The table lists the density of states near the Fermi level, mean nearest-neighbour distance and density of 9 crystals that contain platinum, as calculated with revPBE in SIESTA 5.4.2.

```
crystal        structure  DOS within 0.2 eV of the Fermi level (states/eV per atom)  mean nearest-neighbour distance (Å)  density (g/cm³)
NiPtRuSi6           Imm2                                                      0.268                                2.404             6.36
Al2Pt       antifluorite                                                      0.403                                2.595             7.68
Ni2AuPtSi4            Pm                                                      0.410                                2.395             8.84
NiPdPt2Si4            Pm                                                      0.312                                2.410             9.38
NiPt3Si4              Pm                                                      0.299                                2.406            10.58
SrYPt4C4            F222                                                      0.481                                2.266            11.25
Ni3Pt         Cu3Au type                                                      1.629                                2.605            12.32
Hf2ZnPt             P4mm                                                      0.588                                2.816            13.80
NiPt                R-3m                                                      1.526                                2.659            15.23
```

At the top of the range in density of states near the Fermi level stands Ni3Pt with 1.629 states/eV per atom. At the bottom stands NiPtRuSi6 with 0.268 states/eV per atom. Where the density of states near the Fermi level is higher, the density is usually higher too. One exception is given by Al2Pt and NiPt3Si4, with values of density of states near the Fermi level of 0.403 states/eV per atom and 0.299 states/eV per atom and values of density of 7.68 g/cm³ and 10.58 g/cm³. Here the crystal with the higher density of states near the Fermi level, Al2Pt, has the lower density. Among the listed crystals, 4 contain silicon. Their mean density of states near the Fermi level is 0.322 states/eV per atom, compared with 0.925 states/eV per atom for the rest.